## Table of band gap and longitudinal speed of sound for crystals of space group C2/m that contain oxygen

This table lists the band gap and longitudinal speed of sound of 6 crystals of space group C2/m that contain oxygen, which I calculated with PBEsol in VASP 6.6.1. Note on the mean atomic mass: it is derived from the formula, not from the calculations.

```
crystal	mean atomic mass (u)	band gap (eV)	longitudinal speed of sound (km/s)
TiZnO3	32.2	3.02	6.3
AlCu3Rh2O6	43.3	0.93	6.3
Sc2GaCu3O6	37.2	2.08	6.5
Ge3PbO8	46.1	0.33	6.7
MgSiO3	20.1	4.48	8.5
Si2GeSnO8	31.3	2.53	8.9
```

I see a tendency for crystals with a higher mean atomic mass to have a smaller band gap, with some exceptions. Compare TiZnO3 with Si2GeSnO8. With 32.2 u against 31.3 u, TiZnO3 has a higher mean atomic mass, yet its band gap of 3.02 eV is larger than the 2.53 eV of Si2GeSnO8.